**Zirconium-doped crystals: distance to the site's neighbours, change in volume per atom and density of states near the Fermi level**

The distance to the site's neighbours, change in volume per atom and density of states near the Fermi level of 8 zirconium-doped crystals were calculated with HSE06. The program was the unnamed code. The results are in the table.

```
crystal  crystal structure                      defect  mean distance to neighbours (Å)  change in volume (%)  DOS within 0.4 eV of the Fermi level (states/eV per atom)
Hf2Ge               I4/mcm  Zr-doped, cell of 24 atoms                             3.22                   0.2                                                       0.30
Ir                     fcc  Zr-doped, cell of 27 atoms                             2.71                   1.4                                                       0.66
Ti7TaC4                R3m  Zr-doped, cell of 48 atoms                             2.23                   0.8                                                       0.31
Pd                     fcc  Zr-doped, cell of 27 atoms                             2.76                   1.2                                                       1.14
Hf2InN            P6_3/mmc  Zr-doped, cell of 32 atoms                             2.28                   0.2                                                       0.29
NbCr2          cubic Laves  Zr-doped, cell of 24 atoms                             2.90                   1.0                                                       0.60
HfN              rock salt  Zr-doped, cell of 54 atoms                             2.29                   0.1                                                       0.25
Ti5Sn3            P6_3/mcm  Zr-doped, cell of 32 atoms                             3.23                   0.9                                                       0.51
```

Zr-doped Ir has the largest change in volume per atom in the table, 1.4 %. The smallest change in volume per atom belongs to Zr-doped HfN, with 0.1 %. Sort the crystals by density of states near the Fermi level. The change in volume per atom then mostly grows as well. So a higher density of states near the Fermi level tends to mean a larger change in volume per atom. Zr-doped Pd has a higher density of states near the Fermi level than Zr-doped Ir (1.14 states/eV per atom against 0.66 states/eV per atom). Yet its change in volume per atom is smaller: 1.2 % against 1.4 %.